### Computed density of states near the Fermi level and Drude plasma energy of crystals that contain silicon

The density of states near the Fermi level and Drude plasma energy in the following table were computed in VASP 6.6.1 with PBEsol, for 7 crystals that contain silicon.

```
crystal    structure  DOS within 0.2 eV of the Fermi level (states/eV per atom)  Drude plasma energy (eV)
TaSiC2          R-3m                                                       0.26                      5.84
Pt3Si2         P-3m1                                                       0.38                      7.18
BeCo2Si      Heusler                                                       0.39                      4.52
ZrCo2Si2      I4/mmm                                                       0.51                      4.40
Zr3WSi2         Fmm2                                                       0.59                      3.69
HfTaNbSi3       I4mm                                                       0.61                      4.90
TiSiN         I4_1md                                                       0.75                      3.66
```

The density of states near the Fermi level ranges from 0.26 states/eV per atom for TaSiC2 to 0.75 states/eV per atom for TiSiN. On the whole, the Drude plasma energy tends to be lower where the density of states near the Fermi level is higher. Compare HfTaNbSi3 and ZrCo2Si2: the density of states near the Fermi level is higher for HfTaNbSi3 (0.61 states/eV per atom, against 0.51 states/eV per atom), but the Drude plasma energy is higher (4.90 eV, against 4.40 eV).